This table covers 13 films with (111) faces. For each, it gives the surface energy and density of states near the Fermi level, calculated with PBEsol in the unnamed code.

| crystal | crystal structure | film | surface energy (J/m²) | DOS within 0.2 eV of the Fermi level (states/eV per atom) |
|---|---|---|---|---|
| MnPt3(111) | Cu3Au type | 6.7 Å | 2.042 | 1.1 |
| Rb2SbCl6(111) | Fm-3m | 17.5 Å | 0.059 | 0.4 |
| Mo(111) | bcc | 8.1 Å | 3.421 | 0.7 |
| MnBe3(111) | Cu3Au type | 5.6 Å | 2.801 | 0.7 |
| Al2Au(111) | antifluorite | 13.9 Å | 1.204 | 0.4 |
| GdPt3(111) | Cu3Au type | 7.1 Å | 1.752 | 0.9 |
| LaH2(111) | fluorite | 9.7 Å | 0.705 | 0.2 |
| CoSi2(111) | fluorite | 15.3 Å | 1.689 | 0.5 |
| TiPt3(111) | Cu3Au type | 6.8 Å | 2.121 | 0.7 |
| FeNi3(111) | Cu3Au type | 8.1 Å | 2.381 | 0.8 |
| AlFe3(111) | Cu3Au type | 8.3 Å | 2.356 | 1.0 |
| Rb2OsBr6(111) | Fm-3m | 17.9 Å | 0.077 | 0.6 |
| Sn(111) | fcc | 5.6 Å | 0.318 | 0.4 |

The surface energy largely follows the density of states near the Fermi level. Crystals with a higher density of states near the Fermi level mostly show a higher surface energy. An exception is MnPt3(111). Its density of states near the Fermi level of 1.1 states/eV per atom is higher than the 0.7 states/eV per atom of Mo(111). Its surface energy of 2.042 J/m² is lower than the 3.421 J/m² of Mo(111). On average, the density of states near the Fermi level is 0.9 states/eV per atom for the 3 crystals that contain platinum. For the rest, it is 0.6 states/eV per atom.